For 9 crystals that contain scandium we calculated the band gaps with r2SCAN in VASP. The values are set out in the following table. Relaxed structures from PBE served as the starting point for these calculations. Unlike the other columns, the mean atomic mass is fixed by the formula and not calculated. Whether each of these crystals can actually be prepared is not shown by such calculations, and some of them are purely hypothetical.

```
crystal    structure  mean atomic mass (u)  band gap (eV)
ScNbFe4        P-6m2                  60.2            0.0
Sc2PBr3       P4/mmm                  60.1            0.0
ScAl3N4        Pm-3m                  22.7            2.6
ScB2          P6/mmm                  22.2            0.0
SrSc2NbO6        R32                  36.6            0.0
LiScIr4O8      F-43m                  67.8            1.7
ScIn3N4        Pm-3m                  55.7            0.4
ScAlGa2N4       P4mm                  33.4            1.3
Sc2GeTe4        Cmme                  96.1            0.2
```

Splitting the table, the 3 crystals that contain nitrogen give a mean band gap of 1.4 eV and the others 0.3 eV. The mean atomic mass and the band gap do not appear to be related in any consistent way here.